Density of states near the Fermi level, defect formation energy, maximum shift of a host atom and outward shift of the neighbours, point defects in crystals that contain silicon

Below are density of states near the Fermi level, defect formation energy, maximum shift of a host atom and outward shift of the neighbours of 8 point defects in crystals that contain silicon. All values were calculated with r2SCAN in VASP.

| crystal | crystal structure | defect | DOS within 0.4 eV of the Fermi level (states/eV per atom) | defect formation energy (eV) | max. shift of a host atom (Å) | mean outward shift of neighbours (Å) |
|---|---|---|---|---|---|---|
| NiSi2 | fluorite | Si vacancy, cell of 23 atoms | 0.23 | 0.6 | 0.1 | 0.0 |
| NaLaNi4Si2 | P-6m2 | Ni vacancy (site 2 of 2), cell of 31 atoms | 0.60 | 0.6 | 0.1 | 0.0 |
| Ni3PdRu4Si4 | Pm | Si vacancy (next to 6 Ni, 1 Pd and 2 Ru), cell of 23 atoms | 0.81 | 3.4 | 0.2 | 0.0 |
| TaMo2Si2C5 | P3m1 | C vacancy (site 2 of 5), cell of 39 atoms | 0.46 | 0.6 | 0.4 | 0.0 |
| PdPt3Si3Ge | Pm | Pt vacancy (next to 1 Ge, 2 Pd, 2 Pt and 5 Si), cell of 31 atoms | 0.25 | 2.3 | 0.2 | −0.1 |
| Si2GeC | R3m | C vacancy, cell of 27 atoms | 0.16 | −0.6 | 1.5 | −0.2 |
| WSiC2 | P3m1 | C vacancy (next to 4 W), cell of 31 atoms | 0.27 | 0.0 | 0.3 | −0.3 |
| Si3GeSn2 | P3m1 | Sn vacancy (site 2 of 2), cell of 23 atoms | 0.26 | 0.1 | 0.6 | −0.5 |

Outward shift of the neighbours tends to be smaller where maximum shift of a host atom is larger. Compare the C vacancy in TaMo2Si2C5 and the Pt vacancy in PdPt3Si3Ge. The C vacancy in TaMo2Si2C5 has a larger maximum shift of a host atom (0.4 Å vs 0.2 Å), but its outward shift of the neighbours is larger: 0.0 Å vs −0.1 Å. Mean maximum shift of a host atom: 0.8 Å for the 3 crystals that contain germanium, 0.2 Å for the others.